Calculated Fermi velocity and density of states near the Fermi level of crystals of three elements

Calculations with r2SCAN+rVV10 in VASP provided the Fermi velocity and density of states near the Fermi level of the 8 crystals of three elements in the table. Prior to these calculations, the crystal structures were relaxed with r2SCAN+D3(BJ). Mean atomic masses were computed from the formula of each crystal and are not results of the calculations.

```
crystal         mean Fermi velocity (×10⁵ m/s)  mean atomic mass (u)  DOS within 0.2 eV of the Fermi level (states/eV per atom)
MgSiN2 (P-6m2)                             1.9                 20.10                                                       0.54
NbTeS (R3m)                                2.1                 84.19                                                       0.98
TaTeS (R3m)                                2.5                113.54                                                       0.85
TaSeS (R3m)                                2.8                 97.33                                                       0.75
CdSiN2 (P-6m2)                             4.0                 42.13                                                       0.48
SiSnN2 (P-6m2)                             4.2                 43.70                                                       0.48
ZnSiN2 (P-6m2)                             5.2                 30.37                                                       0.26
GeTeSe (P3m1)                              5.7                 93.07                                                       0.50
```

With 5.7 ×10⁵ m/s, the Fermi velocity of GeTeSe is the highest in the set. With 1.9 ×10⁵ m/s, that of MgSiN2 is the lowest. For most pairs of crystals in the table, the one with the higher density of states near the Fermi level has the lower Fermi velocity. An exception is TaTeS: its density of states near the Fermi level is higher than that of MgSiN2 (0.85 states/eV per atom against 0.54 states/eV per atom), yet its Fermi velocity is higher (2.5 ×10⁵ m/s against 1.9 ×10⁵ m/s). The 3 crystals that contain sulfur have a mean Fermi velocity of 2.5 ×10⁵ m/s, compared with 4.2 ×10⁵ m/s for the others.